Below are 13 crystals that contain gold. Their formation energy, density of states near the Fermi level and mean nearest-neighbour distance come from PBEsol calculations carried out in VASP 6.6.1.

| crystal | formation energy (eV/atom) | DOS within 0.2 eV of the Fermi level (states/eV per atom) | mean nearest-neighbour distance (Å) |
|---|---|---|---|
| LiAuCl2 (Amm2) | -0.7772 | 0.162 | 2.573 |
| AlAu2 (I4/mmm) | -0.3615 | 0.239 | 2.724 |
| Zn4Ag2AuPt (Pmmm) | -0.2162 | 0.294 | 2.686 |
| Cu3AuSb4 (P2/m) | -0.0145 | 0.414 | 2.636 |
| Mn3Zn4Au (Cmmm) | 0.0191 | 0.627 | 2.614 |
| GaAuSe2 (P3m1) | -0.1838 | 0.297 | 2.472 |
| ScAlCdAu (F-43m) | -0.4164 | 0.339 | 2.874 |
| InNi3AuBi (P3m1) | 0.0108 | 0.434 | 2.630 |
| GaAuAsP (P3m1) | 0.0197 | 0.497 | 2.381 |
| Ag2Au3 (Immm) | -0.0415 | 0.247 | 2.854 |
| Mg2CuAuSi2 (F222) | -0.0432 | 0.375 | 2.626 |
| InNi2Au2 (P3m1) | 0.1816 | 0.987 | 2.634 |
| CdAu2Sn (F-43m) | 0.0243 | 0.359 | 2.960 |

A higher density of states near the Fermi level tends to go with a higher formation energy in this table. ScAlCdAu and Ag2Au3 go against this tendency: ScAlCdAu has the higher density of states near the Fermi level (0.339 states/eV per atom against 0.247 states/eV per atom), yet its formation energy, -0.4164 eV/atom, is lower than that of Ag2Au3, -0.0415 eV/atom. InNi3AuBi and CdAu2Sn form a further exception: InNi3AuBi has the higher density of states near the Fermi level (0.434 states/eV per atom against 0.359 states/eV per atom), yet its formation energy of 0.0108 eV/atom is lower than the 0.0243 eV/atom of CdAu2Sn. InNi2Au2 has the highest formation energy in the table, 0.1816 eV/atom, and LiAuCl2 the lowest, -0.7772 eV/atom.